## Density and mean nearest-neighbour distance of crystals that contain arsenic

For 19 crystals that contain arsenic, the density and mean nearest-neighbour distance were obtained from PET-OMat-S calculations carried out with UPET, and the results are collected in the following table. The mean atomic mass is not a result of the calculations but follows directly from the chemical formula.

| crystal | structure | mean atomic mass (u) | density (g/cm³) | mean nearest-neighbour distance (Å) |
|---|---|---|---|---|
| TaAs | rock salt | 127.9 | 11.6 | 2.636 |
| Al3BiAs2 | I-4m2 | 73.3 | 4.6 | 2.554 |
| Al2In2As3N | P3m1 | 65.3 | 4.7 | 2.334 |
| Ga4As2PN | P-42m | 59.2 | 5.0 | 2.214 |
| AlBSbAs | P3m1 | 58.6 | 4.7 | 2.325 |
| GaInAs2 | Fd-3m | 83.6 | 6.4 | 2.741 |
| Al2GaAs3 | I-4m2 | 58.1 | 4.1 | 2.483 |
| Al4Sb2AsN | R3m | 55.0 | 4.0 | 2.333 |
| AlNi2As | Pmc2_1 | 54.8 | 6.8 | 2.358 |
| HgAs2 | I4_122 | 116.8 | 7.0 | 2.581 |
| GaIn2BAs4 | I-4 | 76.2 | 5.4 | 2.311 |
| MgHgPb2As4 | I-4 | 117.4 | 6.3 | 2.685 |
| AlIn2AsP2 | Imm2 | 65.6 | 4.3 | 2.463 |
| Ba2Al4AsP3 | P2_1 | 55.0 | 3.6 | 2.592 |
| AlGa2BAs2N2 | Pm | 44.4 | 4.9 | 1.907 |
| SrPd2As2 | I4/mmm | 90.1 | 7.3 | 2.736 |
| LiNiAsO4 | I-4 | 29.2 | 3.7 | 1.806 |
| Ta2SbAsO8 | P1 | 57.2 | 6.9 | 1.917 |
| Ru2AsP | Pmc2_1 | 77.0 | 8.7 | 2.338 |

The mean nearest-neighbour distance ranges from 1.806 Å for LiNiAsO4 to 2.741 Å for GaInAs2. A larger mean nearest-neighbour distance is usually accompanied by a higher mean atomic mass in this table.

Not every crystal fits. Ba2Al4AsP3 has a larger mean nearest-neighbour distance than GaIn2BAs4 (2.592 Å against 2.311 Å), but a lower mean atomic mass (55.0 u against 76.2 u). A similar mean nearest-neighbour distance does not imply a similar mean atomic mass: Al3BiAs2 and HgAs2 have mean nearest-neighbour distances of 2.554 Å and 2.581 Å but mean atomic masses of 73.3 u and 116.8 u.